For 6 point defects in crystals that contain molybdenum, CP2K 2026.2 calculations at the PBE level give the density of states near the Fermi level and maximum shift of a host atom shown below.

```
crystal   crystal structure                                                                         defect  DOS within 0.4 eV of the Fermi level (states/eV per atom)  max. shift of a host atom (Å)
BaMoO3     cubic perovskite                                                   Mo vacancy, cell of 39 atoms                                                        0.4                           0.17
Ti3MoN2                Imm2        B interstitial, −3% biaxial strain in the (001) plane, cell of 31 atoms                                                        0.6                           0.11
WMoSi3Ge               P4mm                                            Ge-on-Mo antisite, cell of 24 atoms                                                        0.3                           0.10
MoSi2                  Fmmm  Si-on-Mo antisite, +0.75% biaxial strain in the (110) plane, cell of 27 atoms                                                        0.3                           0.05
TaWMo                  P3m1                                            Mo-on-Ta antisite, cell of 27 atoms                                                        0.5                           0.03
TiMo3N4            P6_3/mmc                                            Mo-on-Ti antisite, cell of 32 atoms                                                        0.5                           0.03
```

Density of states near the Fermi level and maximum shift of a host atom are not clearly related in these data.